For 14 crystals that contain zirconium, the density and volume per atom were calculated with SevenNet-l3i5 using SevenNet 0.13.0, and the results are collected in the table below.

```
crystal              density (g/cm³)  volume per atom (Å³)
Zr2GePbO6 (P4/mmm)             6.358                 14.58
Zr2HfTiO8 (I-4)                6.545                 11.35
Zr3HfO8 (P4/mmm)               7.128                 11.26
Zr2Fe2AsI (R3m)                7.411                 18.52
Zr5CuSb3 (P6_3/mcm)            7.771                 21.01
Zr2Hf2C3N (R-3m)               9.630                 12.71
ZrHfSi2 (Pmc2_1)               7.726                 17.51
BaSrZrHfO6 (P4mm)              6.625                 14.80
Zr3HfO8 (C2/c)                 6.902                 11.63
KZr2AlO6 (Amm2)                3.034                 18.86
ZrHfTi2O8 (Pmmm)               5.757                 11.86
ZrSe2 (Pca2_1)                 5.848                 23.59
ZrSnS4 (P-4m2)                 4.275                 21.89
Sr2ZrMnO6 (P4/mmm)             5.162                 13.43
```

No clear relationship between the volume per atom and the density emerges from this table. To obtain density in g/cm³, the mean atomic mass in u is divided by the volume per atom in Å³ and the quotient multiplied by 1.6605. Zr2Fe2AsI and KZr2AlO6 are practically level in volume per atom, with 18.52 Å³ and 18.86 Å³, yet their density differs clearly, being 7.411 g/cm³ for the former and 3.034 g/cm³ for the latter. Of the crystals listed, Zr2Hf2C3N has the highest density, at 9.630 g/cm³, and KZr2AlO6 the lowest density, at 3.034 g/cm³. Averaged over the 7 crystals that contain hafnium, the density is 7.188 g/cm³. For the remaining crystals the average is 5.694 g/cm³.